## Results for crystals that contain tin: band gaps

We calculate the band gaps of 15 crystals that contain tin with B3LYP, using PySCF, and collect the values in the table below. The calculations start from crystal structures relaxed with r2SCAN. The formula fixes the mean atomic mass, so this column does not depend on the calculations.

```
crystal                    mean atomic mass (u)  band gap (eV)
Sn2Pb2TeSe3 (P4/mmm)                     127.04           0.00
CsSnI3 (cubic perovskite)                126.46           1.51
RbSnI3 (cubic perovskite)                116.98           1.48
GeSnTe2 (Cm)                             111.63           1.32
KSnI3 (cubic perovskite)                 107.70           1.46
CsSnIBr2 (P4/mmm)                        107.67           1.51
Ge3SnTe4 (Pmmm)                          105.88           0.42
GeSnTeSe (Cm)                             99.48           1.08
Ge2Sn2TeSe3 (P4/mmm)                      93.40           0.00
GeSnSe2 (Cm)                              87.32           1.15
SiSn (wurtzite)                           73.40           1.34
Si5Sn3 (Pm)                               62.07           1.35
Cu2ZnSnS4 (I-4)                           54.93           1.51
LiAlSn (half-Heusler)                     50.88           1.15
Si5Sn (I-4m2)                             43.19           1.57
```

The series KSnI3 1.46 eV, RbSnI3 1.48 eV, CsSnI3 1.51 eV replaces one element by the next one down its group, and the band gap increases at every step. In this table, the band gap does not follow the mean atomic mass in any clear way. A close match in mean atomic mass, 107.70 u for KSnI3 and 105.88 u for Ge3SnTe4, comes here with a clear gap in band gap, 1.46 eV against 0.42 eV. Splitting the table, we find a mean band gap of 0.56 eV for the 5 crystals that contain tellurium and of 1.40 eV for the rest. The calculations do not establish that all of these crystals can be made. Several of them exist only in theory.